The mean nearest-neighbour distance, density and density of states near the Fermi level in this table were calculated for 6 crystals that contain cobalt with HSE12s. The calculations were run in the unnamed code.

| crystal | structure | mean nearest-neighbour distance (Å) | density (g/cm³) | DOS within 0.2 eV of the Fermi level (states/eV per atom) |
|---|---|---|---|---|
| Al4Co2AgRu | I4/mmm | 2.461 | 7.133 | 0.191 |
| Al4Co2RhRu | I4/mmm | 2.489 | 7.413 | 0.140 |
| FeCo | CsCl type | 2.507 | 7.852 | 0.155 |
| CoPdO2 | R-3m | 1.906 | 8.153 | 0.071 |
| CoMo | CsCl type | 2.603 | 9.467 | 0.588 |
| CoW | CsCl type | 2.609 | 14.751 | 0.467 |

Crystals with a larger mean nearest-neighbour distance mostly also have a higher density. Not every pair follows the pattern. For Al4Co2RhRu and CoPdO2, the mean nearest-neighbour distances are 2.489 Å and 1.906 Å, so Al4Co2RhRu has the larger mean nearest-neighbour distance, yet the densities are 7.413 g/cm³ and 8.153 g/cm³, and the density of Al4Co2RhRu is the lower one. Among these crystals, CoW has the highest density, at 14.751 g/cm³, and Al4Co2AgRu the lowest, at 7.133 g/cm³. CoMo and CoW have nearly the same mean nearest-neighbour distance, 2.603 Å and 2.609 Å, but clearly different densities, 9.467 g/cm³ and 14.751 g/cm³.